Here are 10 point defects in crystals that contain oxygen, with their outward shift of the neighbours, maximum shift of a host atom and defect formation energy as calculated with PBEsol using the unnamed plane-wave code.

\begin{tabular}{lrrrrr}
\hline
crystal & crystal structure & defect & mean outward shift of neighbours (Å) & max. shift of a host atom (Å) & defect formation energy (eV) \\
\hline
Ba2ZrTiO6 & Fm-3m & Ba vacancy, cell of 39 atoms & 0.08 & 0.080 & 8.886 \\
Sr3Ir2O7 & Ccce & Ir vacancy, cell of 47 atoms & 0.05 & 0.682 & 1.147 \\
EuO & rock salt & Eu vacancy, cell of 31 atoms & 0.15 & 0.147 & -3.714 \\
Ta2NbVO10 & Pm & Nb-on-Ta antisite (site 1 of 2), cell of 28 atoms & 0.00 & 0.024 & 0.506 \\
Li2V2MnFeO8 & C2/m & O vacancy (next to 1 Li, 1 Mn and 1 V), cell of 41 atoms & 0.05 & 0.120 & 5.223 \\
KPd2O3 & R-3m & K vacancy, cell of 23 atoms & 0.05 & 0.067 & 2.615 \\
Bi2SO2 & I4/mmm & Bi vacancy, cell of 24 atoms & 0.12 & 0.156 & 4.943 \\
Cd3Cu2Sn3O8 & C2 & Sn vacancy (site 1 of 2), cell of 31 atoms & 0.31 & 1.725 & 1.177 \\
BaSrTa2O6 & P4/mmm & O vacancy (site 3 of 3), cell of 29 atoms & -0.01 & 0.030 & 6.424 \\
Ba2CaWO6 & I4/m & Ba-on-Ca antisite, cell of 40 atoms & 0.14 & 0.302 & 2.551 \\
\hline
\end{tabular}

Where the outward shift of the neighbours is larger, the maximum shift of a host atom is mostly larger too. The Eu vacancy in EuO and the Ir vacancy in Sr3Ir2O7 go against this tendency. The Eu vacancy in EuO has the larger outward shift of the neighbours (0.15 Å against 0.05 Å), yet its maximum shift of a host atom is smaller than that of the Ir vacancy in Sr3Ir2O7: 0.147 Å compared with 0.682 Å. The Sn vacancy in Cd3Cu2Sn3O8 tops the list for outward shift of the neighbours with 0.31 Å, while the O vacancy in BaSrTa2O6 comes last with −0.01 Å.